Calculations with MACE 0.3.16 at the MACE-MPA-0 level have now been completed for 8 silicon vacancies in crystals that contain tin, and the table gives their maximum shift of a host atom and outward shift of the neighbours.

| crystal | crystal structure | defect | max. shift of a host atom (Å) | mean outward shift of neighbours (Å) |
|---|---|---|---|---|
| Si5Ge2SnC4 | Cm | Si vacancy (site 1 of 5), cell of 23 atoms | 0.86 | 0.818 |
| Si2GeSn3N8 | Pm | Si vacancy (site 1 of 2), cell of 27 atoms | 1.12 | 0.491 |
| SnGeSiC | P3m1 | Si vacancy (next to 1 C), cell of 31 atoms | 0.41 | 0.115 |
| Si9Sn | Cm | Si vacancy (site 8 of 9), cell of 29 atoms | 0.24 | -0.219 |
| Si10GeSn | Cm | Si vacancy (site 2 of 6), cell of 35 atoms | 0.66 | -0.276 |
| Si2GeSn | Pmm2 | Si vacancy (next to 2 Ge and 2 Si), +1.5% biaxial strain in the (001) plane, cell of 31 atoms | 0.39 | -0.280 |
| SiSn | Imm2 | Si vacancy, cell of 31 atoms | 0.41 | -0.289 |
| Si3Ge4Sn | P3m1 | Si vacancy (next to 4 Si), cell of 31 atoms | 2.00 | -0.557 |

Ranked by maximum shift of a host atom, the Si vacancy in Si3Ge4Sn stands at the top with 2.00 Å and the Si vacancy in Si9Sn at the bottom with 0.24 Å. Here, outward shift of the neighbours seems unrelated to maximum shift of a host atom.